## Calculated density and density of states near the Fermi level of crystals that contain indium

I used VASP 6.6.1 with PBE to calculate the density and density of states near the Fermi level of 9 crystals that contain indium, and the table lists the results.

| crystal | density (g/cm³) | DOS within 0.2 eV of the Fermi level (states/eV per atom) |
|---|---|---|
| In4BSb5 (R3m) | 5.452 | 0.1 |
| ZnIn2PbO6 (P-6m2) | 7.211 | 0.2 |
| Ga2In3Sb4N (R3m) | 5.525 | 0.1 |
| In2PN (P4/mmm) | 6.547 | 0.4 |
| In2AuSn (P-3m1) | 8.487 | 0.5 |
| InCd3 (R-3m) | 7.777 | 0.4 |
| InNiPdSn (P3m1) | 7.967 | 0.5 |
| GaIn (Aem2) | 6.054 | 0.3 |
| InCuAu2Sb (P3m1) | 10.950 | 0.4 |

InCuAu2Sb has the highest density in the table, at 10.950 g/cm³, while In4BSb5 has the lowest, at 5.452 g/cm³. The table shows a general trend of higher densities of states near the Fermi level in crystals with higher densities. Compared with InNiPdSn, InCuAu2Sb has a higher density, 10.950 g/cm³ against 7.967 g/cm³. Its density of states near the Fermi level, however, is lower: 0.4 states/eV per atom for InCuAu2Sb and 0.5 states/eV per atom for InNiPdSn.